For 8 crystals that contain oxygen, minimum direct gaps were calculated with mBJ in VASP 6.6.1 and are tabulated below. All crystal structures had been relaxed with PBE before these calculations. The mean atomic mass is taken from the formula rather than computed.

| crystal | structure | mean atomic mass (u) | minimum direct gap (eV) |
|---|---|---|---|
| SnSO | P2_13 | 55.59 | 0.743 |
| SnO2 | Pbcn | 50.24 | 2.474 |
| AgReO4 | I4_1/a | 59.68 | 2.811 |
| TiWO5 | Cc | 44.53 | 2.945 |
| Zn2SO4 | P2/c | 32.40 | 4.005 |
| SrZrO3 | Imma | 45.37 | 4.629 |
| GeO2 | Cc | 34.88 | 5.981 |
| HfSi3O8 | P-4 | 32.56 | 7.968 |

The largest minimum direct gap belongs to HfSi3O8 (7.968 eV), the smallest to SnSO (0.743 eV). Crystals whose minimum direct gap is larger tend to have a lower mean atomic mass. An exception: GeO2 has the larger minimum direct gap (5.981 eV against 4.005 eV for Zn2SO4) but a higher mean atomic mass (34.88 u against 32.40 u).